## Calculated formation energy and band gap for crystals of 5 elements

We look at 12 crystals of 5 elements. Their formation energy and band gap were calculated with PBE. The code was Quantum ESPRESSO 7.5.

```
crystal                formation energy (eV/atom)  band gap (eV)
TaWMo2Si4Ge4 (Imm2)                         −0.23            0.0
Zn2Hg2Te2SeS (Pm)                           −0.31            0.0
In2CuAgSe2S2 (P-4)                          −0.44            0.0
ZnCdSnPb2Se5 (Cm)                           −0.47            0.4
CoNi2Pt4IrSi8 (Cm)                          −0.61            0.0
K2NaLiAu4S4 (Imm2)                          −0.68            2.2
Sc3Ge2BiTe4Se4 (Pmm2)                       −0.75            0.0
ZrHfNbCN2 (P4/mmm)                          −1.27            0.0
Zn2AlGa2InO8 (Cm)                           −1.83            1.5
KLiNbSbO6 (R3)                              −1.98            2.4
LaYScSbO6 (R3)                              −2.80            3.0
BaCaYNbO6 (F-43m)                           −3.00            3.0
```

TaWMo2Si4Ge4 has the highest formation energy, at −0.23 eV/atom. BaCaYNbO6 has the lowest, at −3.00 eV/atom. As a rule, a higher formation energy comes with a smaller band gap. The rule is not strict. Compare ZnCdSnPb2Se5 with ZrHfNbCN2. ZnCdSnPb2Se5 has the higher formation energy: −0.47 eV/atom against −1.27 eV/atom. Its band gap is larger, though: 0.4 eV against 0.0 eV. 4 crystals here contain oxygen. Their mean formation energy is −2.40 eV/atom. For the others, it is −0.59 eV/atom.